## Computed maximum atomic spin moment and density of states near the Fermi level for a set of films with (110) faces

For 8 films with (110) faces, the maximum atomic spin moment and density of states near the Fermi level were calculated with r2SCAN, using VASP 6.6.1. The results are given in the table below. The calculations were performed on crystal structures previously relaxed with PBEsol.

| crystal | crystal structure | film | max. spin moment of an atom (μB) | DOS within 0.2 eV of the Fermi level (states/eV per atom) |
|---|---|---|---|---|
| TiTa2(110) | – | 14 Å, Ti at the surface | 1.104 | 1.194 |
| MnFe(110) | CsCl type | 5.9 Å | 3.243 | 0.935 |
| Mn2Fe5Co3(110) | – | 10 Å, Mn at the surface | 3.537 | 0.650 |
| FeRu2Sn(110) | Heusler | 8.7 Å | 3.266 | 0.644 |
| FeRh(110) | – | 8 Å, Fe at the surface | 3.393 | 0.539 |
| CdCoIrSi(110) | P4mm | 8.0 Å | 1.156 | 0.413 |
| MnNiSb(110) | half-Heusler | 8.2 Å | 4.039 | 0.365 |
| MnAu4(110) | I4/m | 4.6 Å | 4.235 | 0.311 |

The density of states near the Fermi level and the maximum atomic spin moment mostly move in opposite directions. A crystal with a higher density of states near the Fermi level usually has a smaller maximum atomic spin moment. Comparing Mn2Fe5Co3(110) with CdCoIrSi(110) shows an exception. The density of states near the Fermi level of Mn2Fe5Co3(110) is higher (0.650 states/eV per atom against 0.413 states/eV per atom), while its maximum atomic spin moment is larger (3.537 μB against 1.156 μB). Of the crystals in the table, 4 contain manganese. Their mean maximum atomic spin moment is 3.764 μB, while the remaining crystals average 2.230 μB.